This table covers 17 crystals that contain iron. For each of them it gives the density of states near the Fermi level and volume per atom. The values come from r2SCAN calculations run in VASP 6.6.1.

```
crystal,DOS within 0.2 eV of the Fermi level (states/eV per atom),volume per atom (Å³)
Fe2MoB4 (Immm),0.4,8.271
LiFeO2 (I4_1/amd),0.1,8.881
FeCu7 (Fm-3m),0.8,11.654
Fe4Co3Pt (Cmmm),0.7,12.116
Fe7Ru (Im-3m),0.8,12.176
AlFe2W (Heusler),0.7,12.326
MnFeNi3Pt3 (P-4m2),0.4,13.058
FeCoPd2 (Heusler),1.7,13.561
FePd (P4/mmm),0.6,13.703
CaFePF (P4/nmm),0.4,14.516
YFeCo (Imma),0.5,16.087
CaFe2As2 (I4/mmm),0.4,16.224
FeSe (rock salt),1.6,18.062
Zr2Fe (I4/mcm),0.9,18.554
BaFe2AsP (I4mm),0.6,18.593
Sc6FeTe2 (P-62m),1.0,21.714
TlFeAg2S4 (I-4),0.2,23.278
```

The density of states near the Fermi level ranges from 0.1 states/eV per atom for LiFeO2 to 1.7 states/eV per atom for FeCoPd2. A crystal's volume per atom gives no clear hint of its density of states near the Fermi level in this set. The volume per atom is almost equal for FeCoPd2 and FePd, at 13.561 Å³ and 13.703 Å³. The density of states near the Fermi level is not. It is 1.7 states/eV per atom for FeCoPd2 and 0.6 states/eV per atom for FePd.